### Calculated change in volume per atom and gap between filled and empty levels of magnesium-doped crystals that contain sulfur

The table gives the change in volume per atom and gap between filled and empty levels calculated for 8 magnesium-doped crystals that contain sulfur. The calculations were performed with the unnamed plane-wave code at the PBEsol level.

| crystal | crystal structure | defect | change in volume (%) | gap between filled and empty levels (eV) |
|---|---|---|---|---|
| Fe2TeSO8F2 | C2 | Mg-doped, cell of 28 atoms | 0.1 | 0.5 |
| PbS | rock salt | Mg-doped, cell of 32 atoms | −1.8 | 0.2 |
| CdS | wurtzite | Mg-doped, cell of 36 atoms | −0.5 | 1.2 |
| Zn2SeS | R3m | Mg-doped, cell of 28 atoms | 1.2 | 1.5 |
| ZnS | zinc blende | Mg-doped, cell of 32 atoms | 1.0 | 2.1 |
| Cd5HgSe5S | R3 | Mg-doped, cell of 24 atoms | −0.6 | 0.4 |
| Zn5Cd5Te8S2 | Cm | Mg-doped, cell of 40 atoms | 0.9 | 0.3 |
| Cu2BiSbS4 | Pmn2_1 | Mg-doped, cell of 32 atoms | −0.6 | 0.0 |

A tendency for the change in volume per atom to be larger in crystals whose gap between filled and empty levels is larger can be seen in the table. Contrary to this tendency, Mg-doped CdS has a larger gap between filled and empty levels than Mg-doped Zn5Cd5Te8S2 (1.2 eV against 0.3 eV), while its change in volume per atom is smaller (−0.5 % against 0.9 %). The mean gap between filled and empty levels amounts to 1.3 eV for the 3 crystals that contain zinc and to 0.5 eV for the others.